Calculated Debye temperature, Poisson's ratio and longitudinal speed of sound of crystals that contain niobium

The table lists Debye temperature, Poisson's ratio and longitudinal speed of sound for 14 crystals that contain niobium. All values were calculated with SevenNet-l3i5 in SevenNet.

| crystal | elastic Debye temperature (K) | Poisson's ratio | longitudinal speed of sound (km/s) |
|---|---|---|---|
| Nb3Ga2W3 (R32) | 306.21 | 0.35 | 4.9 |
| NbRuPb2O6 (P4/mmm) | 377.16 | 0.33 | 5.3 |
| NbCo2Rh (P4/mmm) | 336.12 | 0.38 | 5.3 |
| Sc2NbCoO6 (C2/m) | 414.91 | 0.32 | 5.6 |
| Ta2NbC3 (P3) | 382.91 | 0.36 | 5.6 |
| NbNi2Rh (P4/mmm) | 353.29 | 0.38 | 5.7 |
| NbMoN (P3m1) | 368.80 | 0.38 | 5.9 |
| Ta2Nb3C5 (C2/m) | 587.55 | 0.28 | 7.2 |
| Ba2SrZr2Nb2O12 (R-3m) | 549.62 | 0.26 | 7.2 |
| Ta2NbSi9C12 (P31m) | 621.64 | 0.29 | 7.8 |
| RbKNb2O6 (P4/mmm) | 636.16 | 0.25 | 7.9 |
| NbAlO4 (P2_12_12) | 651.45 | 0.30 | 8.1 |
| TiNbN2 (Pmm2) | 706.61 | 0.25 | 8.1 |
| Nb2VB6 (R-3m) | 787.59 | 0.28 | 9.0 |

Sorted by longitudinal speed of sound, the crystals show a mostly rising Debye temperature. A crystal with a higher longitudinal speed of sound usually has a higher Debye temperature. Compare NbMoN and Sc2NbCoO6. For NbMoN, the longitudinal speed of sound is 5.9 km/s, for Sc2NbCoO6 it is 5.6 km/s. So the longitudinal speed of sound of NbMoN is higher. But the Debye temperature of NbMoN, 368.80 K, is lower than that of Sc2NbCoO6, 414.91 K. The Debye temperature is highest for Nb2VB6 (787.59 K) and lowest for Nb3Ga2W3 (306.21 K).